This table holds calculated values, not measured ones: the density, formation energy and volume per atom of 8 crystals of three elements, obtained with r2SCAN in VASP. I did not calculate the mean atomic mass. It comes directly from the chemical formula.

| crystal | density (g/cm³) | mean atomic mass (u) | formation energy (eV/atom) | volume per atom (Å³) |
|---|---|---|---|---|
| FeCo2Si (Heusler) | 7.63 | 50.45 | -0.4380 | 11.0 |
| BeSO4 (F-43m) | 1.98 | 17.51 | -1.9578 | 14.7 |
| Ti5Al10Co (P4mm) | 3.88 | 35.51 | -0.4400 | 15.2 |
| Pd2SiGe (Pmc2_1) | 8.41 | 78.39 | -0.4576 | 15.5 |
| MgAgP (P4/nmm) | 5.13 | 54.38 | -0.3327 | 17.6 |
| Si7Ge3Sn2 (P3m1) | 3.93 | 54.33 | 0.1147 | 22.9 |
| K2PtBr6 (Fm-3m) | 4.48 | 83.63 | -1.2790 | 31.0 |
| BaSrPb4 (P2_1/m) | 7.98 | 175.62 | -0.5909 | 36.5 |

The largest volume per atom in the table belongs to BaSrPb4, at 36.5 Å³, and the smallest to FeCo2Si, at 11.0 Å³. A larger volume per atom usually goes with a higher mean atomic mass here. Si7Ge3Sn2 and Pd2SiGe go against this: with 22.9 Å³ against 15.5 Å³, Si7Ge3Sn2 has the larger volume per atom, while its mean atomic mass (54.33 u) is lower than that of Pd2SiGe (78.39 u).